### Comparing crystals that contain calcium by band gap and formation energy

Using VASP 6.6.1 and PBEsol, we calculated the band gap and formation energy for 11 crystals that contain calcium, and the table shows the results.

| crystal | structure | band gap (eV) | formation energy (eV/atom) |
|---|---|---|---|
| Ba2CaTa3O9 | P-3m1 | 0.0 | -2.95 |
| CaGa2 | P6/mmm | 0.0 | -0.51 |
| SrCa6Pb | P4/mmm | 0.0 | -0.16 |
| CaZrC4 | P2/m | 0.0 | 0.08 |
| Ca3CS | Pm-3m | 0.0 | -0.52 |
| CaCdCu4Sn2S8 | P-42m | 0.2 | -0.58 |
| Ca3ZrHf2N6 | C2/m | 0.4 | -1.74 |
| Ca2TiPbO6 | I4/m | 1.6 | -2.48 |
| Ba2SrCaTi4O12 | I4mm | 1.8 | -3.25 |
| Ca4Se3O | Pm-3m | 1.9 | -2.04 |
| Ca2HfO4 | I4/mmm | 3.4 | -3.25 |

- Crystals with a larger band gap tend to have a lower formation energy, though not in every case.
- The trend does not hold for CaCdCu4Sn2S8 and Ba2CaTa3O9. With 0.2 eV against 0.0 eV, CaCdCu4Sn2S8 is the one whose band gap is larger, but its formation energy is higher (-0.58 eV/atom against -2.95 eV/atom).
- Among the 5 crystals that contain oxygen, the mean formation energy is -2.79 eV/atom. The remaining crystals average -0.57 eV/atom.

PBEsol typically underestimates band gaps compared with measurements.